# Crystals of space group Imm2 that contain phosphorus: band gaps

This page collects calculated band gaps for 8 crystals of space group Imm2 that contain phosphorus. The calculations used LDA in CP2K. All calculations start from structures relaxed with PBEsol. The mean atomic mass is not a calculated result. It follows from the formula.

```
crystal	mean atomic mass (u)	band gap (eV)
Ga3Bi2P	109.68	0.00
In3Sb2P	103.16	0.00
Ga2InAsP2	65.19	0.50
Al3Sb2P	59.24	0.83
Al4InAs2P3	46.55	1.25
Al3As2P	43.63	1.46
AlGa2P3	43.23	1.51
Al4GaP5	33.25	1.49
```

- Crystals with a higher mean atomic mass mostly have a smaller band gap.
- An example against the trend: AlGa2P3 has a mean atomic mass of 43.23 u, Al4GaP5 one of 33.25 u. The band gap of AlGa2P3 is 1.51 eV, which is larger than 1.49 eV for Al4GaP5.
- 5 crystals in the table contain aluminium. Their mean band gap is 1.31 eV, compared with 0.17 eV for the remaining ones.

Band gaps calculated with LDA are usually smaller than measured ones.